Here are 19 crystals of four elements. We calculated their electronic permittivity, static permittivity and band gap with PBEsol, using Quantum ESPRESSO 7.5. Don't count the mean atomic mass as a result. It comes from the formula alone.

| crystal | structure | electronic relative permittivity | static relative permittivity | band gap (eV) | mean atomic mass (u) |
|---|---|---|---|---|---|
| PbBiClO2 | Cmcm | 5.99 | 26.7 | 1.90 | 96.7 |
| MgZrAlIr | F-43m | 19.42 | 37.4 | 0.98 | 83.7 |
| Ba2TaBiO6 | R-3 | 5.63 | 77.5 | 2.51 | 76.1 |
| Ba2BrClF2 | P4mm | 3.20 | 9.1 | 4.97 | 71.3 |
| Na3CaBiSe4 | P-43m | 5.59 | 10.9 | 1.92 | 70.4 |
| Mg2ZnCdSe4 | Pm | 6.25 | 9.1 | 1.32 | 67.8 |
| Mg2GaAgSe4 | I-42m | 6.54 | 9.0 | 1.33 | 67.8 |
| Ba2ZrHfO6 | Fm-3m | 4.80 | 48.1 | 3.37 | 64.0 |
| Mg4Te2SeS | P-42m | 5.19 | 7.7 | 1.69 | 57.9 |
| BiCN2F | Cmcm | 6.83 | 120.8 | 1.50 | 53.6 |
| Zr2TiZn3N6 | P31m | 9.67 | 52.9 | 1.73 | 42.5 |
| CaMg2AsP | P3m1 | 8.69 | 15.4 | 1.21 | 38.9 |
| Al2Ga3InN6 | P31m | 5.69 | 10.4 | 2.10 | 38.5 |
| Si4GePbN8 | F-43m | 6.74 | 14.5 | 1.89 | 36.0 |
| GaInB2N4 | I-4 | 6.23 | 12.0 | 2.74 | 32.8 |
| ScAl2InO6 | P-3m1 | 4.04 | 13.6 | 2.92 | 31.0 |
| KCSN | Pbcm | 2.98 | 6.1 | 3.90 | 24.3 |
| AlBPN | I2_12_12_1 | 11.15 | 19.1 | 0.59 | 20.7 |
| ScAlB2N4 | Pm | 6.39 | 14.1 | 1.94 | 18.7 |

The band gap and the electronic permittivity mostly pull in opposite directions. The crystals with the larger band gap tend to have the lower electronic permittivity. But look at GaInB2N4 and Mg4Te2SeS. GaInB2N4 has the larger band gap, 2.74 eV against 1.69 eV. Yet its electronic permittivity is higher: 6.23 against 5.19. Which crystal has the highest electronic permittivity? That's MgZrAlIr, at 19.42. The lowest belongs to KCSN, at 2.98.